The table below lists the calculated volume per atom and density of 14 crystals that contain cobalt. All values were obtained with MACE-MPA-0 in MACE.

| crystal | structure | volume per atom (Å³) | density (g/cm³) |
|---|---|---|---|
| Mg2Zn2CoO5 | Imm2 | 9.996 | 5.3 |
| CoNi7 | Fm-3m | 10.936 | 8.9 |
| Co2Cu | P2/m | 11.259 | 8.9 |
| Co3Ni2Rh | Amm2 | 11.591 | 9.5 |
| CoSb2O6 | P4_2/mnm | 11.711 | 6.3 |
| CoRh | P4/mmm | 12.725 | 10.6 |
| CoPd | Cmmm | 13.375 | 10.3 |
| FeCo3S8 | R-3 | 13.423 | 5.0 |
| Zn2CoMo | P4/mmm | 13.661 | 8.7 |
| Al8CoCu3 | C2 | 14.564 | 4.4 |
| YCo3 | R-3m | 14.640 | 7.5 |
| Lu2CoPtC2 | Pmmm | 15.230 | 11.4 |
| Nb2Co2SiGe | P-4m2 | 15.514 | 7.2 |
| CoCu2Ag3Sn2 | R3m | 16.895 | 9.2 |

Of all the entries, Lu2CoPtC2 reaches the highest density, 11.4 g/cm³, whereas Al8CoCu3 shows the lowest, 4.4 g/cm³. Across these crystals, knowing the density says little about the volume per atom. Since density is the mean atomic mass divided by the volume per atom, it can be computed directly from these two values. With u and Å³ as units, a factor of 1.6605 converts the result to g/cm³.